Calculations with PET-MAD-S 1.6 in UPET 0.3.1 provide the transverse speed of sound and Young's modulus of the 10 crystals that contain selenium compiled below.

```
crystal      structure  transverse speed of sound (km/s)  Young's modulus (GPa)
Cs3KSe6             Cm                               1.2                  16.07
Y4P2Se3          P-43m                               1.3                  17.18
Hg5TeSe4         I-4m2                               1.3                  34.29
Cs4SeS4          P-43m                               1.5                  19.54
Cd4TeSe3          Pmm2                               1.6                  39.12
MgPbTeSe          Pmm2                               1.7                  44.44
Cd2Sn2Te3Se       C2/m                               1.8                  56.56
Pb4SeS3           Pmmm                               1.8                  66.76
Zn2AlAgSe4       I-42m                               2.1                  60.45
K2SeS2          Cmc2_1                               2.1                  29.22
```

For the majority of entries, a higher Young's modulus is accompanied by a higher transverse speed of sound. MgPbTeSe and K2SeS2 run counter to this trend. The Young's modulus is 44.44 GPa for MgPbTeSe and 29.22 GPa for K2SeS2, whereas the transverse speed of sound is 1.7 km/s and 2.1 km/s, so that the transverse speed of sound of MgPbTeSe is lower despite its higher Young's modulus.